Computed electron affinity, minimum direct gap and ionisation energy for films with (10-10) faces

Below are 9 films with (10-10) faces with their electron affinity, minimum direct gap and ionisation energy. The values come from calculations with PBE+D3, run in SIESTA 5.4.2. The crystal structures used here were relaxed beforehand with PBEsol.

```
crystal,crystal structure,film,electron affinity (eV),minimum direct gap (eV),ionisation energy (eV)
AlN(10-10),wurtzite,8.1 Å,2.945,2.72,5.605
SiC(10-10),P6_3mc,"10.7 Å, H-capped",2.447,2.59,5.037
Ga4BN5(10-10),–,"14 Å, B at the surface",3.917,1.97,5.889
AlGa4N5(10-10),–,"14 Å, Al at the surface",3.547,1.90,5.360
GaN(10-10),–,"14 Å, Ga at the surface",3.851,1.76,5.610
GaP(10-10),wurtzite,6.6 Å,3.649,1.68,5.153
CdTe(10-10),P3_121,5.2 Å,3.835,1.47,5.211
AlInO3(10-10),P6_3/mmc,11.3 Å,4.215,1.44,5.544
Ga4InN5(10-10),–,"14 Å, In at the surface",3.944,0.63,4.579
```

Of these crystals, AlN(10-10) has the largest minimum direct gap, at 2.72 eV. Ga4InN5(10-10) has the smallest minimum direct gap, at 0.63 eV. Where the minimum direct gap is larger, the electron affinity is mostly smaller. Not every pair fits. For Ga4BN5(10-10) the minimum direct gap is 1.97 eV, for GaP(10-10) it is 1.68 eV, so Ga4BN5(10-10) has the larger minimum direct gap. Its electron affinity, 3.917 eV, is still larger than that of GaP(10-10), 3.649 eV.